The table gives calculated values for 14 crystals that contain hafnium. It shows the elastic constant C33, elastic constant C11 and Young's modulus. We used PET-OMat-S in UPET for all of them.

```
crystal,C33 (GPa),C11 (GPa),Young's modulus (GPa)
HfTi2CN2 (I4/mmm),575.77,458,410.67
Hf3Nb2N5 (R-3m),364.10,418,317.30
LaHfN2 (P4/mmm),358.21,283,255.54
HfNb2O6 (P4_2/mnm),346.42,304,250.28
Hf2W2C3 (R-3m),381.94,403,235.97
Sr2HfMnO6 (P4/mmm),308.58,288,233.01
HfVN2 (R3m),325.38,298,194.85
ZrHfWMo3 (R3m),300.00,279,168.94
HfGeO4 (I-4m2),236.78,300,155.88
HfTiSi (P4/nmm),260.01,165,149.32
HfTiB2 (P4/mmm),380.04,249,138.74
Hf2C (CdI2 type),285.21,311,132.03
Hf2Si2PI (P4mm),78.74,191,126.81
Zr3Hf2Al (R32),145.96,129,92.35
```

HfTi2CN2 has the highest Young's modulus in the table, at 410.67 GPa. Zr3Hf2Al has the lowest Young's modulus, at 92.35 GPa. There is a trend in the table. Crystals with a higher elastic constant C33 tend to have a higher Young's modulus. HfTiB2 and Sr2HfMnO6 go against this trend. The elastic constant C33 of HfTiB2 is higher (380.04 GPa against 308.58 GPa). But its Young's modulus is lower (138.74 GPa against 233.01 GPa). The 4 crystals that contain nitrogen have a mean Young's modulus of 294.59 GPa. For the rest, the mean is 168.33 GPa.